Point defects in crystals that contain oxygen: maximum shift of a host atom, defect formation energy and gap between filled and empty levels

The table lists the maximum shift of a host atom, defect formation energy and gap between filled and empty levels of 10 point defects in crystals that contain oxygen. All values were calculated with PBEsol in the unnamed code.

```
crystal	crystal structure	defect	max. shift of a host atom (Å)	defect formation energy (eV)	gap between filled and empty levels (eV)
KBe2BO3F2	R32	F vacancy, cell of 35 atoms	0.1	6.69	0.605
TaAlPb2O6	Pmm2	O vacancy (site 2 of 5), cell of 39 atoms	0.2	5.02	0.000
ScTaO4	P2/c	Ta-on-Sc antisite, cell of 24 atoms	0.1	4.61	0.000
CaCdSi2O6	C2/c	Cd-on-Ca antisite, cell of 40 atoms	0.1	4.60	3.159
Mg6NiO8	Fm-3m	Ni-on-Mg antisite, cell of 30 atoms	0.0	4.32	0.244
SiGe2SnO8	P1	O vacancy (site 7 of 8), cell of 35 atoms	0.5	3.40	3.002
Na3VO4	I-42m	V-on-Na antisite (site 1 of 2), +2.4% biaxial strain in the (001) plane, cell of 32 atoms	0.4	2.45	0.000
Mg2VO3	Immm	Mg vacancy, cell of 47 atoms	0.2	1.20	0.000
MgZnCdO3	Cm	H interstitial, cell of 37 atoms	0.4	0.48	0.000
Ga4InCu3O8	Pmm2	Cu vacancy (site 2 of 3), cell of 31 atoms	0.6	0.37	0.000
```

The maximum shift of a host atom of the Cu vacancy in Ga4InCu3O8 is the largest in this set, at 0.6 Å. At the other end, the Ni-on-Mg antisite in Mg6NiO8 has a maximum shift of a host atom of 0.0 Å. Maximum shift of a host atom and defect formation energy tend to move in opposite directions. Where the maximum shift of a host atom is larger, the defect formation energy is usually lower.

The O vacancy in TaAlPb2O6 and the Ni-on-Mg antisite in Mg6NiO8 run against this trend. The O vacancy in TaAlPb2O6 has the larger maximum shift of a host atom (0.2 Å against 0.0 Å). Yet its defect formation energy is higher, at 5.02 eV against 4.32 eV. The tendency also fails for the O vacancy in SiGe2SnO8 compared with the Mg vacancy in Mg2VO3. The maximum shift of a host atom is 0.5 Å for the O vacancy in SiGe2SnO8 and 0.2 Å for the Mg vacancy in Mg2VO3, so the O vacancy in SiGe2SnO8 has the larger maximum shift of a host atom. The defect formation energy is 3.40 eV for the O vacancy in SiGe2SnO8 and 1.20 eV for the Mg vacancy in Mg2VO3, so that of the O vacancy in SiGe2SnO8 is higher.

Defect energies are given for neutral defects. The reference for exchanged atoms is the pure elements.